# Selected tellurium vacancies and their calculated outward shift of the neighbours, maximum shift of a host atom and defect formation energy

The following table presents the outward shift of the neighbours, maximum shift of a host atom and defect formation energy of 10 tellurium vacancies, as calculated with rev-vdW-DF2 using Quantum ESPRESSO.

\begin{tabular}{lrrrrr}
\hline
crystal & crystal structure & defect & mean outward shift of neighbours (Å) & max. shift of a host atom (Å) & defect formation energy (eV) \\
\hline
WMo3Te8 & P-6m2 & Te vacancy (site 4 of 4), cell of 35 atoms & -0.238 & 0.3 & 2.770 \\
HfMoTeS3 & P3m1 & Te vacancy, cell of 23 atoms & -0.014 & 0.0 & 2.578 \\
Mo2Te3Se & P3m1 & Te vacancy (site 1 of 3), cell of 23 atoms & -0.104 & 0.1 & 2.563 \\
Ge4SnTe4Se & R3m & Te vacancy (site 1 of 4), cell of 29 atoms & -0.193 & 0.5 & 2.533 \\
Ge2Sb2Te5 & P-3m1 & Te vacancy (next to 6 Ge), cell of 35 atoms & -0.068 & 0.2 & 2.208 \\
MoTeSe & P-6m2 & Te vacancy, cell of 23 atoms & -0.107 & 0.1 & 2.195 \\
Ga2TeSe & P-6m2 & Te vacancy, cell of 31 atoms & -0.252 & 0.3 & 2.192 \\
Mo2TeSe2S & P3m1 & Te vacancy, cell of 23 atoms & -0.082 & 0.1 & 1.819 \\
Mo2TeS3 & P3m1 & Te vacancy, cell of 23 atoms & -0.069 & 0.1 & 1.501 \\
Ge2SbAsTe5 & P3m1 & Te vacancy (next to 3 Sb), cell of 35 atoms & -0.156 & 0.2 & 1.429 \\
\hline
\end{tabular}

Of all the entries, the Te vacancy in WMo3Te8 shows the highest defect formation energy (2.770 eV), while the Te vacancy in Ge2SbAsTe5 shows the lowest defect formation energy (1.429 eV). Within this table, the defect formation energy and the maximum shift of a host atom show no clear relation to each other. The crystals the Te vacancy in Mo2Te3Se and the Te vacancy in Ge4SnTe4Se are almost equal in defect formation energy (2.563 eV and 2.533 eV) but distinctly different in maximum shift of a host atom (0.1 Å and 0.5 Å). Only neutral defects are considered, and the energies assume that atoms are exchanged with the pure elements.